**Computed density of states near the Fermi level and Fermi velocity for crystals of two elements**

I calculated the density of states near the Fermi level and Fermi velocity of 8 crystals of two elements with optB88-vdW, using CP2K 2026.2, and collect the results in the table below. All calculations start from structures that I relaxed previously with PBEsol. The mean atomic mass follows from the formula and does not depend on the calculations.

| crystal | structure | DOS within 0.2 eV of the Fermi level (states/eV per atom) | mean Fermi velocity (×10⁵ m/s) | mean atomic mass (u) |
|---|---|---|---|---|
| ZrHg3 | Cu3Au type | 0.84 | 3.9 | 173.25 |
| ZrIr3 | Cu3Au type | 0.68 | 5.3 | 166.97 |
| Pt2Mo | Immm | 0.60 | 5.5 | 162.04 |
| La3Sc | Imm2 | 1.57 | 2.3 | 115.42 |
| TiRh | P4/nmm | 1.12 | 3.1 | 75.39 |
| TiSe | NiAs type | 0.58 | 2.4 | 63.42 |
| MoN | NiAs type | 0.47 | 7.0 | 54.98 |
| ZrAl3 | Cu3Au type | 0.44 | 7.5 | 43.04 |

The Fermi velocity and the density of states near the Fermi level broadly run against each other in this table. A higher Fermi velocity usually comes with a lower density of states near the Fermi level. I find a departure from this tendency in ZrHg3 and TiSe. The Fermi velocity is 3.9 ×10⁵ m/s for ZrHg3 and 2.4 ×10⁵ m/s for TiSe, so it is higher for ZrHg3, yet the density of states near the Fermi level of ZrHg3, 0.84 states/eV per atom, is higher than the 0.58 states/eV per atom of TiSe.